Listed below are 8 point defects in crystals that contain gallium together with their maximum shift of a host atom, defect formation energy and outward shift of the neighbours, as calculated in GPAW at the PBE+D3(BJ) level.

```
crystal      crystal structure                                             defect  max. shift of a host atom (Å)  defect formation energy (eV)  mean outward shift of neighbours (Å)
Ga8Se7S                   P3m1         Se vacancy (site 3 of 7), cell of 47 atoms                          0.389                           2.8                                 −0.39
GaIn3Se3S                 P3m1                       Ga vacancy, cell of 31 atoms                          1.185                           2.2                                 −0.55
GaIn3Te2Se2               P3m1        Se vacancy (next to 3 In), cell of 31 atoms                          0.258                           2.5                                 −0.26
GaTe                  P6_3/mmc                       Te vacancy, cell of 31 atoms                          0.308                           2.7                                 −0.30
GaInSe2                  P-6m2                       In vacancy, cell of 31 atoms                          1.340                           2.6                                 −0.78
GaSBr                     Pmmn                       Br vacancy, cell of 23 atoms                          0.268                           2.4                                  0.26
Ga2TeSe                  P-6m2                Ga-on-Te antisite, cell of 32 atoms                          0.100                           2.0                                  0.06
GaSe                     P-6m2  Ga-on-Se antisite (site 1 of 2), cell of 32 atoms                          0.111                           1.7                                  0.02
```

- For the maximum shift of a host atom, the extremes are the In vacancy in GaInSe2 (1.340 Å) and the Ga-on-Te antisite in Ga2TeSe (0.100 Å), the former being the largest and the latter the smallest.
- The outward shift of the neighbours and the maximum shift of a host atom tend to move in opposite directions: a larger outward shift of the neighbours mostly goes with a smaller maximum shift of a host atom.
- The trend does not hold for the Br vacancy in GaSBr and the Ga-on-Se antisite in GaSe. Although the outward shift of the neighbours of the Br vacancy in GaSBr is larger (0.26 Å against 0.02 Å), its maximum shift of a host atom of 0.268 Å is larger than the 0.111 Å of the Ga-on-Se antisite in GaSe.
- The mean maximum shift of a host atom is 0.928 Å among the 3 crystals that contain indium and 0.235 Å among those that do not.

Here the defects carry no charge, and the energies assume that atoms are exchanged with the pure elements.